# Films that contain nitrogen and their electron affinity and band gap

For 13 films that contain nitrogen, we compute the electron affinity and band gap with LDA, using SIESTA, and collect the results in the table below. The calculations use crystal structures that we relax beforehand with r2SCAN.

| crystal | crystal structure | film | electron affinity (eV) | band gap (eV) |
|---|---|---|---|---|
| Ge3N4(0001) | P6_3/m | 4.6 Å | 5.8 | 0.46 |
| InN(10-10) | wurtzite | 9.2 Å | 4.9 | 0.45 |
| Ge2N2O(110) | Cmc2_1 | 14.8 Å | 4.6 | 2.11 |
| BN(110) | zinc blende | 15.3 Å | 4.6 | 2.41 |
| AlGa4InN6(010) | Cm | 14.7 Å | 4.4 | 1.82 |
| GaN(110) | zinc blende | 6.4 Å | 4.3 | 1.67 |
| AlGaPN(11-20) | P3m1 | 7.0 Å | 4.2 | 1.18 |
| Mg2TaN3(010) | C2/m | 9.2 Å | 4.1 | 0.56 |
| Ga5P4N(100) | Imm2 | 7.4 Å | 4.1 | 1.43 |
| ScInN2(11-20) | R-3m | 14.8 Å | 3.8 | 0.56 |
| Al2GaInN4(100) | I-4 | 4.5 Å | 3.8 | 0.89 |
| ZnSiN2(100) | Pna2_1 | 10.5 Å | 3.5 | 2.13 |
| Sr4MgZnN4(100) | Cmmm | 10.8 Å | 2.5 | 0.20 |

In this table, the band gap and the electron affinity show no clear relation. Ge3N4(0001) has the largest electron affinity in the table (5.8 eV), and Sr4MgZnN4(100) has the smallest electron affinity (2.5 eV).